# Table of crystals that contain antimony with bulk modulus and formation energy

This table holds bulk modulus and formation energy of 11 crystals that contain antimony. None of it is measured. I calculated everything with PBEsol in VASP 6.6.1.

| crystal | structure | bulk modulus (GPa) | formation energy (eV/atom) |
|---|---|---|---|
| Ca2SbI | R-3m | 28 | -1.34 |
| CaMg2SbAs | P-3m1 | 47 | -0.81 |
| LiLaCdSb2 | Pmmm | 53 | -0.61 |
| Li2CuSb | F-43m | 59 | -0.44 |
| ZnAlSbS | R3m | 57 | -0.39 |
| Al4SbAs2P | P-42m | 70 | -0.35 |
| Al4SbAs3 | Amm2 | 66 | -0.33 |
| AlGa3SbAs2P | Pm | 68 | -0.29 |
| Al2Ga2Sb3As | Fmm2 | 57 | -0.16 |
| In4SbAs2P | I-4 | 54 | -0.15 |
| Mn3Sb | Cu3Au type | 197 | 0.07 |

The bulk modulus and the formation energy tend to rise together in this table. Compare Al4SbAs2P and In4SbAs2P. The bulk modulus of Al4SbAs2P is higher (70 GPa against 54 GPa), but its formation energy, -0.35 eV/atom, is lower than that of In4SbAs2P, -0.15 eV/atom. Mn3Sb has the highest formation energy in the table, 0.07 eV/atom. Ca2SbI has the lowest, -1.34 eV/atom.